Using VASP 6.6.1 at the PBEsol level, we obtain the maximum gap near the Fermi level and defect formation energy of 7 point defects in crystals that contain nitrogen, listed in the table.

```
crystal     crystal structure                                                               defect  max. gap near the Fermi level (eV)  defect formation energy (eV)
Zr3Si3N8                   R3                                     F interstitial, cell of 29 atoms                                 1.3                        −1.834
Si2Ge3SnN8                R3m                  N vacancy (next to 3 Ge and 1 Sn), cell of 27 atoms                                 1.4                         1.773
MgGa2GeN4                 I-4                    Ge-on-Ga antisite (site 1 of 2), cell of 40 atoms                                 1.8                         1.996
ScInN2                   R-3m  N vacancy, −2% biaxial strain in the (0001) plane, cell of 27 atoms                                 1.4                         2.885
Sc5InN6                  C2/m                  N vacancy (next to 1 In and 5 Sc), cell of 23 atoms                                 0.5                         2.965
AlGaIn4N6                P3m1                                    Ga interstitial, cell of 37 atoms                                 0.5                         3.397
Y3InN4                   Pmmm                                    Cu interstitial, cell of 33 atoms                                 0.4                         3.817
```

Sorting by maximum gap near the Fermi level, we find that the defect formation energy mostly falls as the maximum gap near the Fermi level rises. A comparison of the Ge-on-Ga antisite in MgGa2GeN4 and the F interstitial in Zr3Si3N8 runs against this tendency. The Ge-on-Ga antisite in MgGa2GeN4 has the larger maximum gap near the Fermi level of the two (1.8 eV against 1.3 eV), while its defect formation energy (1.996 eV) is higher than that of the F interstitial in Zr3Si3N8 (−1.834 eV). Each defect is neutral, and its energy takes the pure elements as the source and sink of the exchanged atoms.